# Density and lattice parameter a of crystals of space group R3 that contain oxygen

The table lists the density and lattice parameter a of 15 crystals of space group R3 that contain oxygen, calculated with SevenNet-0+D3(BJ) in SevenNet.

```json
[
  {"crystal": "LiTa2AuO6", "density (g/cm³)": 9.390, "a (Å)": 5.38},
  {"crystal": "LiTa2AgO6", "density (g/cm³)": 8.202, "a (Å)": 5.39},
  {"crystal": "LaGa2BiO6", "density (g/cm³)": 8.049, "a (Å)": 5.56},
  {"crystal": "In3BiO6", "density (g/cm³)": 7.808, "a (Å)": 5.69},
  {"crystal": "YGa2BiO6", "density (g/cm³)": 7.518, "a (Å)": 5.49},
  {"crystal": "NaLiTa2O6", "density (g/cm³)": 7.125, "a (Å)": 5.34},
  {"crystal": "ScIn3O6", "density (g/cm³)": 6.327, "a (Å)": 5.50},
  {"crystal": "Mg2HfGeO6", "density (g/cm³)": 6.165, "a (Å)": 5.15},
  {"crystal": "AlGa2InO6", "density (g/cm³)": 6.133, "a (Å)": 5.11},
  {"crystal": "MgCdGeSnO6", "density (g/cm³)": 6.109, "a (Å)": 5.28},
  {"crystal": "MgCdGe2O6", "density (g/cm³)": 5.887, "a (Å)": 5.08},
  {"crystal": "Li2ZrWO6", "density (g/cm³)": 5.832, "a (Å)": 5.21},
  {"crystal": "AlGa3O6", "density (g/cm³)": 5.767, "a (Å)": 4.97},
  {"crystal": "MgZnGe2O6", "density (g/cm³)": 5.493, "a (Å)": 5.00},
  {"crystal": "ScAlGaInO6", "density (g/cm³)": 5.464, "a (Å)": 5.19}
]
```

Of all entries, LiTa2AuO6 reaches the highest density (9.390 g/cm³), while ScAlGaInO6 stays at the lowest (5.464 g/cm³). The table shows a tendency for the lattice parameter a to increase with the density. Compare LiTa2AuO6 with In3BiO6: LiTa2AuO6 has the higher density (9.390 g/cm³ versus 7.808 g/cm³) but the smaller lattice parameter a (5.38 Å versus 5.69 Å). The tendency fails again for AlGa2InO6 against Li2ZrWO6. With 6.133 g/cm³, AlGa2InO6 has a higher density than Li2ZrWO6 with 5.832 g/cm³, while its lattice parameter a, 5.11 Å, is smaller than the 5.21 Å of Li2ZrWO6. Averaged over the 3 crystals that contain tantalum, the density is 8.239 g/cm³. The remaining crystals average 6.379 g/cm³.